Calculated defect formation energy, outward shift of the neighbours, gap between filled and empty levels and maximum shift of a host atom for sulfur vacancies

Calculated defect formation energy, outward shift of the neighbours, gap between filled and empty levels and maximum shift of a host atom of 17 sulfur vacancies. Method PBEsol, program GPAW.

```
crystal,crystal structure,defect,defect formation energy (eV),mean outward shift of neighbours (Å),gap between filled and empty levels (eV),max. shift of a host atom (Å)
TiS2,Fd-3m,"S vacancy, cell of 23 atoms",1.8,0.292,0.0,0.34
Sn4Se3S5,Cm,"S vacancy (site 2 of 3), cell of 23 atoms",1.6,0.066,0.0,0.61
ZrSnSe2S2,Cc,"S vacancy (3-fold site), cell of 23 atoms",1.3,0.162,0.0,0.45
Hf2SnS6,–,"S vacancy (next to 1 Hf and 2 Sn), sheet, cell of 26 atoms",1.6,0.094,0.5,0.50
Mo3Te2S4,–,"S vacancy (site 3 of 4), sheet, cell of 26 atoms",3.2,-0.005,0.6,0.07
Cd6SeS5,P3m1,"S vacancy (site 1 of 5), cell of 35 atoms",2.8,-0.416,0.9,0.70
In2SeS,–,"S vacancy, sheet, cell of 35 atoms",2.4,-0.252,1.0,0.29
LiGaS2,P3m1,"S vacancy (next to 1 Ga and 3 Li), cell of 35 atoms",1.2,-0.131,1.0,0.54
Mo3Se2S4,–,"S vacancy (site 2 of 4), sheet, cell of 26 atoms",3.0,-0.015,1.0,0.07
Na2S,antifluorite,"S vacancy, cell of 47 atoms",4.0,0.042,1.0,0.04
GaS,–,"S vacancy, sheet, cell of 35 atoms",2.8,-0.241,1.1,0.29
ZnHgSeS,R3m,"S vacancy, cell of 27 atoms",1.4,-0.350,1.3,0.66
Zn5CdS6,P3m1,"S vacancy (site 6 of 6), cell of 35 atoms",3.9,-0.300,1.6,0.59
Al2S3,R-3c,"S vacancy, cell of 29 atoms",2.0,-0.195,1.6,0.55
Al2PbS4,Cccm,"S vacancy (site 2 of 2), cell of 27 atoms",3.3,-0.150,1.7,0.65
Zn2SeS,P-4m2,"S vacancy, cell of 31 atoms",3.8,-0.240,1.9,0.59
ZnS,P6_3mc,"S vacancy (site 2 of 3), cell of 35 atoms",2.0,-0.271,2.0,0.54
```

- The S vacancy in TiS2 has the largest outward shift of the neighbours (0.292 Å), and the S vacancy in Cd6SeS5 has the smallest outward shift of the neighbours (-0.416 Å).
- Where gap between filled and empty levels is larger, outward shift of the neighbours is mostly smaller.
- An exception is the S vacancy in Al2PbS4: its gap between filled and empty levels is larger than that of the S vacancy in Cd6SeS5 (1.7 eV against 0.9 eV), yet its outward shift of the neighbours is larger (-0.150 Å against -0.416 Å).
- Mean outward shift of the neighbours: 0.107 Å for the 3 crystals that contain tin, -0.159 Å for the rest.